**Crystals that contain iridium: mean nearest-neighbour distance and density of states near the Fermi level**

The mean nearest-neighbour distance and density of states near the Fermi level shown for these 10 crystals that contain iridium come from PBEsol calculations run in VASP. The mean atomic mass is derived from the formula alone.

| crystal | structure | mean atomic mass (u) | mean nearest-neighbour distance (Å) | DOS within 0.2 eV of the Fermi level (states/eV per atom) |
|---|---|---|---|---|
| IrTe2 | C2/m | 149 | 2.62 | 0.196 |
| AlCuIr | Fmmm | 94 | 2.46 | 0.431 |
| Cu7Ir | P-6m2 | 80 | 2.36 | 0.438 |
| Ir2CS | P6_3/mmc | 107 | 2.26 | 0.531 |
| Al6CoIr3 | P3m1 | 80 | 2.48 | 0.576 |
| IrO2 | I4_1/amd | 75 | 1.98 | 0.612 |
| TiCu2Ir | F-43m | 92 | 2.58 | 0.637 |
| Ir3Ru4Re | P3m1 | 146 | 2.64 | 0.756 |
| IrRu4W | Amm2 | 130 | 2.66 | 0.822 |
| CuIr | P-1 | 128 | 2.43 | 1.264 |

IrRu4W has the largest mean nearest-neighbour distance in the table (2.66 Å). The smallest belongs to IrO2 (1.98 Å). Crystals with a larger mean nearest-neighbour distance tend to have a higher mean atomic mass, though not in every case. One exception is Al6CoIr3. It has a larger mean nearest-neighbour distance than Ir2CS, 2.48 Å against 2.26 Å, but a lower mean atomic mass, 80 u against 107 u.